# Volume per atom and shortest interatomic distance across a set of crystals with the rock-salt structure

Below, 8 crystals with the rock-salt structure are compared by their volume per atom and shortest interatomic distance, each calculated with r2SCAN as implemented in the unnamed code.

```
crystal  volume per atom (Å³)  shortest distance (Å)
KI                      44.60                  3.546
NaI                     33.70                  3.230
LiI                     27.25                  3.009
GaAs                    18.93                  2.665
EuO                     16.07                  2.523
MnO                     11.02                  2.225
TiN                      9.49                  2.117
LiF                      7.94                  1.995
```

Every crystal holds the same place in the order by volume per atom as in the order by shortest interatomic distance. When a single element is replaced by the next heavier member of its group, the shortest interatomic distance increases each time (LiI 3.009 Å, NaI 3.230 Å, KI 3.546 Å).